# Density and bulk modulus across a set of crystals of space group Pm

The table lists the density and bulk modulus of 14 crystals of space group Pm, all calculated with MACE-MPA-0+D3(BJ) in MACE 0.3.16.

| crystal | density (g/cm³) | bulk modulus (GPa) |
|---|---|---|
| NiPtRu2Ge4 | 10.514 | 174.95 |
| Lu2AlGaIn2N6 | 9.256 | 205.49 |
| W3MoTeSe3S4 | 8.030 | 60.48 |
| BiSb3Te6 | 6.914 | 37.57 |
| BiSb3Te4Se2 | 6.770 | 33.76 |
| Bi2Sb6Te6SeS5 | 6.316 | 35.68 |
| MgSn5O6 | 5.501 | 49.29 |
| AlGa2In5Te3Se5 | 5.253 | 26.92 |
| GaIn5As3P3 | 5.067 | 65.92 |
| In7BAs2P6 | 4.868 | 71.01 |
| GaIn7As2P6 | 4.855 | 69.67 |
| AlGaIn2Se2S2 | 4.418 | 30.59 |
| Cs3RbAs4O8 | 4.297 | 18.63 |
| ZnAl6SiN8 | 3.648 | 188.60 |

Sorting by density does not put the bulk modulus in any recognisable order. The bulk modulus spans from Cs3RbAs4O8, at 18.63 GPa, to Lu2AlGaIn2N6, at 205.49 GPa. Averaged over the 5 crystals that contain selenium, the bulk modulus is 37.49 GPa, against 97.90 GPa for the rest.